Calculated change in volume per atom, substitution energy and gap between filled and empty levels of selenium-doped crystals

The table lists the change in volume per atom, substitution energy and gap between filled and empty levels of 7 selenium-doped crystals, calculated with r2SCAN+rVV10 in the unnamed code.

| crystal | crystal structure | defect | change in volume (%) | substitution energy (eV) | gap between filled and empty levels (eV) |
|---|---|---|---|---|---|
| SiC | P6_3mc | Se-doped, cell of 48 atoms | 1.467 | 6.4 | 0.000 |
| HgTe | zinc blende | Se-doped, cell of 32 atoms | −1.050 | 1.4 | 0.399 |
| CdSiP2 | I-42d | Se-doped, cell of 32 atoms | 2.279 | 3.2 | 0.624 |
| InCuO2 | R-3m | Se-doped, cell of 28 atoms | 4.772 | 3.4 | 0.709 |
| ZnS | R3m | Se-doped, cell of 30 atoms | 2.329 | 4.0 | 1.540 |
| SrBi2O4 | C2/m | Se-doped, cell of 28 atoms | 10.511 | 2.2 | 2.783 |
| Ca2SiO4 | I4/mmm | Se-doped, cell of 35 atoms | 8.393 | 8.2 | 4.505 |

Crystals with a larger change in volume per atom tend to have a larger gap between filled and empty levels as well. The tendency does not hold for Se-doped SiC and Se-doped HgTe. Although Se-doped SiC has a larger change in volume per atom (1.467 %, against −1.050 % for Se-doped HgTe), its gap between filled and empty levels of 0.000 eV is smaller than the 0.399 eV of Se-doped HgTe. All defects are neutral, and their energies refer to atoms exchanged with the pure elements.